For 12 crystals that contain niobium, the minimum direct gap, effective electron mass and volume per atom were calculated with PBEsol in VASP 6.6.1 and are given in the table.

| crystal | structure | minimum direct gap (eV) | electron mass (mₑ) | volume per atom (Å³) |
|---|---|---|---|---|
| NbPb2SbO6 | Pmm2 | 1.067 | 0.495 | 16.287 |
| Ca2Nb2O7 | C2/m | 4.135 | 2.365 | 15.847 |
| Ca2LaNbO6 | Fm-3m | 3.014 | 0.571 | 15.401 |
| NbBiO4 | Cmmm | 1.345 | 0.524 | 14.010 |
| TaNb2BiO10 | P-4 | 0.893 | 0.431 | 13.876 |
| K3Nb3B2O12 | P31m | 2.390 | 0.612 | 13.168 |
| NaSrHfNbO6 | F-43m | 2.486 | 0.480 | 13.026 |
| CsLiNb2O6 | P4/mmm | 1.489 | 0.380 | 12.921 |
| Y3NbO7 | Cmcm | 2.971 | 0.982 | 12.796 |
| CaLiHfNbO6 | F-43m | 2.513 | 0.481 | 12.763 |
| YNbSiGeO8 | I-4m2 | 3.148 | 2.328 | 11.422 |
| Li3NbO4 | I-42m | 5.311 | 2.473 | 11.311 |

Of all entries, Li3NbO4 has the largest effective electron mass, at 2.473 mₑ, and CsLiNb2O6 the smallest, at 0.380 mₑ. Where the minimum direct gap is larger, the effective electron mass is mostly larger too. NaSrHfNbO6 goes against this: its minimum direct gap is larger than that of NbBiO4 (2.486 eV against 1.345 eV), yet its effective electron mass is smaller (0.480 mₑ against 0.524 mₑ).